This exercise uses calculated data for 9 crystals of space group R-3 that contain oxygen. The table gives volume per atom, effective electron mass, band gap and lattice parameter c, obtained with WC in SIESTA 5.4.2.

```
crystal    volume per atom (Å³)  electron mass (mₑ)  band gap (eV)   c (Å)
ScAlO3                     10.1                 2.7           4.50  13.660
AlCuC2O6                    9.0                 1.2           1.29  14.783
Li8PbO6                     9.5                 0.6           2.22  15.818
Li2TaNbO6                  10.6                 0.6           2.71  13.679
TaNbH2O6                    8.9                 0.5           2.01  14.229
TaNbAg2O6                  12.0                 0.4           1.38  13.769
HfZnO3                     11.4                 0.4           4.05  13.925
MgSnO3                     11.6                 0.3           2.37  14.138
AlInO3                     10.7                 0.3           2.38  14.045
```

A tendency appears when we sort by the lattice parameter c. As the lattice parameter c becomes larger, the band gap mostly becomes smaller. MgSnO3 and TaNbAg2O6 run against this tendency. Although MgSnO3 has the larger lattice parameter c (14.138 Å, compared with 13.769 Å for TaNbAg2O6), its band gap of 2.37 eV is larger than the 1.38 eV of TaNbAg2O6. The band gap ranges from 1.29 eV for AlCuC2O6 to 4.50 eV for ScAlO3. So ScAlO3 has the largest value, and AlCuC2O6 has the smallest. The calculations describe the crystals, but not whether they can be made. Some of these crystals have never existed outside of calculations.